## Computed maximum zone-centre phonon frequency without LO shift, mean nearest-neighbour distance and bulk modulus across a set of crystals that contain carbon

Listed here are 9 crystals that contain carbon together with their maximum zone-centre phonon frequency without LO shift, mean nearest-neighbour distance and bulk modulus, which were obtained from PBEsol calculations in VASP. No calculation is involved in the mean atomic mass, which follows from the composition given by the formula.

| crystal | structure | max. phonon at Γ, no LO shift (cm⁻¹) | mean nearest-neighbour distance (Å) | bulk modulus (GPa) | mean atomic mass (u) |
|---|---|---|---|---|---|
| Ti5VC6 | C2/m | 738 | 2.12 | 276.3 | 30 |
| Cu2CN2 | I4/mmm | 1973 | 1.58 | 118.0 | 33 |
| Si2GeC3 | P6_3mc | 916 | 1.90 | 209.7 | 27 |
| ScC | rock salt | 433 | 2.32 | 163.7 | 28 |
| SiSnC2 | R3m | 806 | 1.95 | 169.4 | 43 |
| LiInC12 | P6/mmm | 1428 | 1.64 | 105.8 | 19 |
| TiNbC | R3m | 671 | 2.12 | 183.4 | 51 |
| ZrHf2C3 | I4/mmm | 618 | 2.30 | 248.6 | 81 |
| V2AlC | R-3m | 736 | 2.19 | 174.3 | 35 |

Across the table, the mean nearest-neighbour distance ranges from 1.58 Å for Cu2CN2 to 2.32 Å for ScC. Moving to entries with a larger mean nearest-neighbour distance, one usually finds that the maximum zone-centre phonon frequency without LO shift is lower. An exception is V2AlC: its mean nearest-neighbour distance (2.19 Å) is larger than that of TiNbC (2.12 Å), yet its maximum zone-centre phonon frequency without LO shift, 736 cm⁻¹, is higher than that of TiNbC (671 cm⁻¹).